We calculated the formation energy and mean nearest-neighbour distance of 8 crystals of space group P-6m2 with AM05 in VASP 6.6.1. The table collects the results.

```
crystal	formation energy (eV/atom)	mean nearest-neighbour distance (Å)
Sr2NiCuP2	-0.83	2.57
Hf4AlGeC2	-0.81	2.41
Sr2NiCuAs2	-0.77	2.65
Sr2NiCuSb2	-0.64	2.81
BaPbP	-0.51	3.09
Al2Ni3Cu	-0.41	2.37
Cu3Pd3Sn2	-0.30	2.68
Ge2SnC	0.49	2.16
```

The mean nearest-neighbour distance and the formation energy show no clear relation in this table. Going down the group in Sr2NiCuP2 -0.83 eV/atom, Sr2NiCuAs2 -0.77 eV/atom, Sr2NiCuSb2 -0.64 eV/atom, with only one element replaced, the formation energy increases throughout. Among these crystals, Ge2SnC has the highest formation energy, at 0.49 eV/atom, and Sr2NiCuP2 the lowest formation energy, at -0.83 eV/atom.